**Calculated surface energy and mean nearest-neighbour distance of films with (010) faces**

Each of the 13 films with (010) faces in the table has its surface energy and mean nearest-neighbour distance from a calculation with MACE-MPA-0, run in MACE.

| crystal | crystal structure | film | surface energy (J/m²) | mean nearest-neighbour distance (Å) |
|---|---|---|---|---|
| AlBN2(010) | Pmc2_1 | 20.1 Å | 2.26 | 1.656 |
| Ge2N2O(010) | Cmc2_1 | 11.6 Å | 1.44 | 1.790 |
| Ga3InN4(010) | Cm | 6.6 Å | 1.36 | 1.925 |
| YTaO4(010) | P2_1/c | 4.9 Å | 0.70 | 1.950 |
| Mo2C(010) | Pbcn | 9.0 Å | 2.95 | 2.079 |
| HfCoNiSi2(010) | C2/m | 3.7 Å | 2.18 | 2.322 |
| NiPdSi2(010) | Pmc2_1 | 11.9 Å | 1.66 | 2.351 |
| PdPtSiGe(010) | Pmc2_1 | 6.1 Å | 1.41 | 2.387 |
| Ti2Ni2SiGe(010) | P2_1/m | 7.3 Å | 2.24 | 2.394 |
| Ga(010) | Cmce | 11.5 Å | 0.60 | 2.604 |
| CaZrSi2(010) | Amm2 | 4.1 Å | 1.29 | 2.609 |
| W3Mo(010) | Cmmm | 6.7 Å | 3.15 | 2.729 |
| TlAgTe(010) | Pnma | 7.4 Å | 0.18 | 2.963 |

Knowing the surface energy of a crystal here says little about its mean nearest-neighbour distance. The mean nearest-neighbour distance ranges from 1.656 Å for AlBN2(010) to 2.963 Å for TlAgTe(010). AlBN2(010) and Ti2Ni2SiGe(010) have nearly the same surface energy, 2.26 J/m² and 2.24 J/m², but clearly different mean nearest-neighbour distances: 1.656 Å and 2.394 Å.